# Summary of work function and density of states near the Fermi level in single layers that contain sulfur

For 10 single layers that contain sulfur, work function and density of states near the Fermi level were calculated with PBE+SOC in GPAW and are tabulated below. Structures were relaxed beforehand with PBEsol.

| crystal | work function (eV) | DOS within 0.2 eV of the Fermi level (states/eV per atom) |
|---|---|---|
| Ta2NiS4 | 5.60 | 0.528 |
| NbWS4 | 5.88 | 0.445 |
| ReMoS4 | 4.50 | 0.490 |
| TaMoS4 | 5.94 | 0.451 |
| NbW2Se3S3 | 5.45 | 0.389 |
| LiTa2S4 | 5.73 | 0.358 |
| GeSeS | 5.64 | 0.142 |
| NaTa2S4 | 5.68 | 0.357 |
| Ta2AgS4 | 5.61 | 0.343 |
| TiReS4 | 5.77 | 0.307 |

With 5.94 eV, TaMoS4 tops the table in work function. At the bottom is ReMoS4, with 4.50 eV. Sorting by the density of states near the Fermi level gives no clear trend in the work function.